For 10 films that contain oxygen, the following table gives the band gap and electron affinity. All values were calculated with PBEsol, using the unnamed plane-wave code.

| crystal | crystal structure | film | band gap (eV) | electron affinity (eV) |
|---|---|---|---|---|
| LaZnPO(100) | P4/nmm | 8.0 Å | 1.24 | 2.706 |
| MgSc2GeO6(010) | P2_1/c | 5.3 Å | 3.40 | 2.946 |
| ZrSeO(001) | P2_13 | 5.8 Å | 1.82 | 3.449 |
| SnPb3O6(11-20) | R-3 | 5.9 Å | 1.12 | 3.894 |
| HfTiO4(001) | P-42_1m | 6.2 Å | 3.38 | 3.920 |
| TiO2(11-20) | P6_222 | 12.4 Å | 3.23 | 4.086 |
| AlWO4(110) | C2/m | 9.7 Å | 1.01 | 4.386 |
| ZnO(10-10) | wurtzite | 11.2 Å | 0.88 | 4.947 |
| Ag2SeO4(001) | Fddd | 9.4 Å | 0.60 | 5.684 |
| SrBi2O6(11-20) | P-31m | 8.4 Å | 0.83 | 6.115 |

- The largest electron affinity in the table belongs to SrBi2O6(11-20), at 6.115 eV, and the smallest to LaZnPO(100), at 2.706 eV.
- As a rule, though not always, the crystals whose band gap is larger are those whose electron affinity is smaller.
- An exception is HfTiO4(001): its band gap is larger than that of LaZnPO(100) (3.38 eV against 1.24 eV), yet its electron affinity is larger (3.920 eV against 2.706 eV).